The table lists the mean nearest-neighbour distances of 18 crystals that contain zirconium, calculated with PET-OMat-S in UPET. No calculation is needed for the mean atomic mass, since the formula determines it.

| crystal | mean nearest-neighbour distance (Å) | mean atomic mass (u) |
|---|---|---|
| Zr3Bi (P6_3/mmc) | 3.140 | 120.66 |
| ZrW2Mo (P2/m) | 2.772 | 138.71 |
| Zr3NbSi4 (Pmmm) | 2.691 | 59.86 |
| ZrSe2 (P4_2/nmc) | 2.671 | 83.06 |
| ZrPtSn2Se8 (C2/m) | 2.622 | 96.29 |
| ZrAlNi (P-62m) | 2.583 | 58.97 |
| Zr2HfTaFe8 (P3m1) | 2.581 | 82.39 |
| ZrZnCu2Se4 (I-4) | 2.465 | 74.95 |
| Zr3Hf3Al2N2 (Amm2) | 2.377 | 89.11 |
| Zr5C2N3 (P-6m2) | 2.338 | 52.22 |
| Zr4CN3 (R-3m) | 2.303 | 52.37 |
| ZrHfN2 (I4_1/amd) | 2.253 | 74.43 |
| Zr3TiN4 (Cmmm) | 2.238 | 47.20 |
| Zr2HfTiN4 (C2/m) | 2.223 | 58.10 |
| ZrHf2Ti2N5 (Imm2) | 2.190 | 61.40 |
| MgZrO3 (R3c) | 2.052 | 32.71 |
| ZrHfW2N4O4 (Cm) | 1.966 | 63.12 |
| ZrSi5N8 (I-4) | 1.767 | 24.55 |

The mean nearest-neighbour distance and the mean atomic mass tend to rise together: a larger mean nearest-neighbour distance usually comes with a higher mean atomic mass. Zr3NbSi4 and Zr3Hf3Al2N2 run counter to this tendency. The mean nearest-neighbour distance of Zr3NbSi4 (2.691 Å) exceeds that of Zr3Hf3Al2N2 (2.377 Å), whereas the mean atomic mass of Zr3NbSi4 (59.86 u) is lower than that of Zr3Hf3Al2N2 (89.11 u). The mean nearest-neighbour distance ranges from 1.767 Å for ZrSi5N8 to 3.140 Å for Zr3Bi.